Results for crystals that contain nitrogen: mean nearest-neighbour distance, density and minimum direct gap

Collected below are the mean nearest-neighbour distance, density and minimum direct gap of 15 crystals that contain nitrogen, obtained from PBEsol calculations carried out with the unnamed plane-wave code.

```
crystal            mean nearest-neighbour distance (Å)  density (g/cm³)  minimum direct gap (eV)
Al3GaIn2N6 (P3m1)                                1.936             5.26                    0.764
AlN (rock salt)                                  2.023             4.11                    5.629
MgMoN2 (P6_3/mmc)                                2.117             6.44                    1.648
ZrHf2Ge3N8 (P1)                                  1.894             7.43                    2.300
AlCdNO (Pmc2_1)                                  1.921             5.54                    1.477
Sc2AlBN4 (Cm)                                    1.761             3.46                    2.410
Th2SN2 (I4/mmm)                                  2.510             9.17                    1.857
Au4N3Cl3 (C2)                                    2.121             8.32                    0.769
Al2Ga3N5 (Imm2)                                  1.912             5.02                    2.420
YScIn2N4 (R-3m)                                  2.317             6.91                    1.935
Sc2GaInN4 (R-3m)                                 2.213             6.20                    2.221
SrTaNO2 (C2/m)                                   2.118             8.01                    1.156
Ge3N4 (I-43d)                                    1.849             5.75                    1.871
AlB5N6 (P3m1)                                    1.575             3.46                    4.469
MgTiN2 (R-3m)                                    2.102             4.30                    1.437
```

Where the density is higher, the mean nearest-neighbour distance is usually larger too. The tendency is not without exceptions. Thus ZrHf2Ge3N8 has a higher density than MgTiN2 (7.43 g/cm³ against 4.30 g/cm³), yet its mean nearest-neighbour distance is smaller: 1.894 Å compared with 2.102 Å. Another departure concerns Ge3N4, whose density of 5.75 g/cm³ is higher than the 4.11 g/cm³ of AlN. Even so, the mean nearest-neighbour distance of Ge3N4 (1.849 Å) is smaller than that of AlN (2.023 Å).